This file covers 8 molybdenum vacancies in crystals that contain molybdenum. Their maximum shift of a host atom and outward shift of the neighbours are results of calculations with EAM in LAMMPS, not measured values.

```
crystal  crystal structure                                               defect  max. shift of a host atom (Å)  mean outward shift of neighbours (Å)
TaW6Mo                R-3m                         Mo vacancy, cell of 31 atoms                            0.1                                -0.051
TaWMo                 P3m1                         Mo vacancy, cell of 26 atoms                            0.1                                -0.048
W3Mo                  Cmmm                         Mo vacancy, cell of 35 atoms                            0.1                                -0.046
W7Mo                 P-4m2                         Mo vacancy, cell of 31 atoms                            0.1                                -0.006
ZrMo2          cubic Laves                         Mo vacancy, cell of 23 atoms                            0.1                                -0.128
WMo7                 Im-3m          Mo vacancy (next to 8 Mo), cell of 31 atoms                            0.1                                -0.052
WMo                   C2/m  Mo vacancy (next to 4 Mo and 4 W), cell of 23 atoms                            0.1                                -0.044
W2Mo             CdI2 type                         Mo vacancy, cell of 26 atoms                            0.1                                -0.056
```

The Mo vacancy in W7Mo shows the largest outward shift of the neighbours in the set, -0.006 Å, while the Mo vacancy in ZrMo2 shows the smallest, -0.128 Å. The values of the maximum shift of a host atom and of the outward shift of the neighbours appear unrelated across these crystals.